## Calculated formation energy, mean nearest-neighbour distance and band gap of crystals that contain aluminium

This exercise uses 13 crystals that contain aluminium. Their formation energy, mean nearest-neighbour distance and band gap come from calculations with PW91 in GPAW. Note the mean atomic mass column. It is taken from the formula, not from the calculations.

| crystal | mean atomic mass (u) | formation energy (eV/atom) | mean nearest-neighbour distance (Å) | band gap (eV) |
|---|---|---|---|---|
| Y2AlGaO6 (R-3) | 37 | -3.0141 | 1.983 | 4.59 |
| SrTiAl2O6 (R32) | 29 | -2.8258 | 1.919 | 1.87 |
| ScAl2InO6 (R3) | 31 | -2.7645 | 1.940 | 3.46 |
| ScAlCu2O4 (P-3m1) | 33 | -2.1930 | 1.908 | 1.80 |
| ScAlIn2O6 (P4/mmm) | 40 | -1.8232 | 2.052 | 0.00 |
| GaAlN2 (P3m1) | 31 | -0.9176 | 1.926 | 2.64 |
| Al2GaP3 (Imm2) | 36 | -0.5953 | 2.385 | 1.67 |
| AlGa4InP6 (P3m1) | 51 | -0.4212 | 2.405 | 0.99 |
| Al2In2As3P (Amm2) | 67 | -0.3914 | 2.495 | 0.68 |
| AlGaSbP (R3m) | 62 | -0.3181 | 2.474 | 0.34 |
| AlGaSbP (Pmm2) | 62 | -0.3038 | 2.491 | 0.26 |
| HfAlC2 (P4/mmm) | 57 | -0.1004 | 2.245 | 0.00 |
| AlCuAg (P3m1) | 66 | -0.0310 | 2.634 | 0.00 |

Of all the crystals, AlCuAg has the highest formation energy. It is -0.0310 eV/atom. At the other end stands Y2AlGaO6, with -3.0141 eV/atom. The formation energy and the band gap mostly move in opposite ways. A crystal with a higher formation energy usually has a smaller band gap. Not every pair follows the trend. Take Al2In2As3P and ScAlIn2O6, with a formation energy of -0.3914 eV/atom and -1.8232 eV/atom. The band gap values are 0.68 eV and 0.00 eV. So the band gap of Al2In2As3P is larger, against the trend.